## Crystals of space group C2, minimum direct gaps

For 13 crystals of space group C2 I ran mBJ calculations in VASP to get the minimum direct gaps. The values are in the table. The structures are not relaxed at this level. I took them from an r2SCAN relaxation done beforehand. Mean atomic masses follow from the formulas alone.

| crystal | mean atomic mass (u) | minimum direct gap (eV) |
|---|---|---|
| In2CuAgTe2Se2 | 101.77 | 0.62 |
| LaTa2AlSe8 | 96.63 | 0.96 |
| AlIn3Sb2As2 | 95.60 | 0.78 |
| Ta3NbN4 | 86.47 | 1.00 |
| AlGaCu2Te2Se2 | 79.62 | 1.21 |
| Pb3As2O8 | 69.19 | 4.69 |
| V2Pb3O8 | 65.50 | 3.30 |
| LaTa2AlO8 | 54.65 | 4.90 |
| TiWO5 | 44.53 | 3.17 |
| CdGe2SnO7 | 44.40 | 4.11 |
| LuScSi2O7 | 35.28 | 6.07 |
| Zr3Si3N8 | 33.57 | 2.27 |
| Li3Cu5O4 | 33.55 | 1.58 |

I see a tendency for the mean atomic mass to be lower where the minimum direct gap is larger. Compare Pb3As2O8 and Li3Cu5O4. The minimum direct gap of Pb3As2O8 is larger (4.69 eV against 1.58 eV), and still its mean atomic mass is higher (69.19 u against 33.55 u). The 7 crystals that contain oxygen have a mean minimum direct gap of 3.97 eV, the others one of 1.14 eV.